All entries in the table come from r2SCAN calculations in VASP and give the maximum atomic spin moment, substitution energy and maximum gap near the Fermi level of 7 point defects in crystals that contain nitrogen.

| crystal | crystal structure | defect | max. spin moment of an atom (μB) | substitution energy (eV) | max. gap near the Fermi level (eV) |
|---|---|---|---|---|---|
| InN | wurtzite | Mn-doped, cell of 36 atoms | 3.7 | 0.276 | 0.358 |
| Ge3N4 | P6_3/m | Ni-doped, cell of 42 atoms | 1.8 | 3.653 | 0.991 |
| GaN | zinc blende | Ru-doped, cell of 32 atoms | 0.6 | 4.773 | 1.205 |
| Si3Ge3N8 | R3 | In-doped, cell of 28 atoms | 0.4 | 2.576 | 2.752 |
| MgCN2 | R-3m | Se-doped, cell of 64 atoms | 0.3 | 5.532 | 3.299 |
| AlN | zinc blende | Zn-doped, cell of 54 atoms | 0.1 | 4.829 | 3.496 |
| Si3N4 | P6_3/m | Ag-doped, cell of 42 atoms | 0.7 | 10.475 | 3.910 |

In most cases, the larger the maximum gap near the Fermi level, the higher the substitution energy. Exceptions exist. One is In-doped Si3Ge3N8, whose maximum gap near the Fermi level of 2.752 eV is larger than the 0.991 eV of Ni-doped Ge3N4, while its substitution energy of 2.576 eV is lower than the 3.653 eV of Ni-doped Ge3N4. The maximum gap near the Fermi level is largest for Ag-doped Si3N4, at 3.910 eV, and smallest for Mn-doped InN, at 0.358 eV. Only neutral defects are considered, and the pure elements serve as the reservoir for exchanged atoms.